Band gap, mean nearest-neighbour distance and ionisation energy calculated for sheets that contain bromine

Calculated values of the band gap, mean nearest-neighbour distance and ionisation energy are reported for 9 sheets that contain bromine. The unnamed code was used throughout, with LDA as the method.

| crystal | band gap (eV) | mean nearest-neighbour distance (Å) | ionisation energy (eV) |
|---|---|---|---|
| MgZnBr4 | 3.5 | 2.5860 | 7.218 |
| MgCdBr4 | 3.4 | 2.6594 | 7.228 |
| PbBr2 | 2.6 | 2.9900 | 7.047 |
| Pb4I7Br | 2.4 | 3.1140 | 6.454 |
| PbIBr | 2.2 | 3.0501 | 6.532 |
| MgHgBr4 | 2.0 | 2.6697 | 6.956 |
| MgMnBr4 | 1.2 | 2.6216 | 5.856 |
| MnBr2 | 0.8 | 2.6193 | 5.738 |
| NiBr2 | 0.3 | 2.4626 | 5.667 |

In most cases, the band gap is larger where the ionisation energy is higher. This tendency does not hold for MgHgBr4 and Pb4I7Br. Although MgHgBr4 has the higher ionisation energy of the two (6.956 eV against 6.454 eV), its band gap, 2.0 eV, is smaller than that of Pb4I7Br, 2.4 eV.